### Table: maximum gap near the Fermi level, distance to the site's neighbours and change in volume per atom for point defects in crystals that contain zinc

Below are 15 point defects in crystals that contain zinc with their maximum gap near the Fermi level, distance to the site's neighbours and change in volume per atom, as calculated in VASP with PBEsol.

```
crystal,crystal structure,defect,max. gap near the Fermi level (eV),mean distance to neighbours (Å),change in volume (%)
Zn3Te2Se,P3m1,16.7% Ga,0.228,2.756,3.1
Mg2ZnCdS4,Pm,"Sb-doped, cell of 32 atoms",0.923,2.708,2.4
MgZn4Te5,R3m,"Sb-doped, cell of 30 atoms",0.964,2.581,-0.2
Zn2CdSe3,P3m1,"Ga-doped, cell of 24 atoms",0.401,2.541,1.9
ZnAg2SnS4,I-4,"Pb-doped, cell of 32 atoms",0.566,2.537,0.8
Zn3CdSeS3,R3m,16.7% Au,0.756,2.458,1.3
Zn2SeS,P3m1,16.7% Al,1.064,2.371,1.9
ZnHgS2,P3m1,25% Ga,0.541,2.357,-1.2
ZnS,zinc blende,6.25% P,1.928,2.286,0.1
ZnO,rock salt,25% H,0.995,2.152,2.1
Mg5Zn2O7,R-3m,20% Al,1.937,2.003,10.4
ZnSiO3,R32,"Ga-doped, cell of 40 atoms",3.070,1.990,1.5
Mg2Zn3O5,R3m,11.1% Ga,0.778,1.893,0.8
MgZnO2,Amm2,"25% Al, −0.5% biaxial strain in the (10-10) plane",1.252,1.893,0.2
RbZnF3,cubic perovskite,"Al-doped, cell of 40 atoms",3.419,1.841,1.4
```

The distance to the site's neighbours and the change in volume per atom show no obvious trend against each other in this set.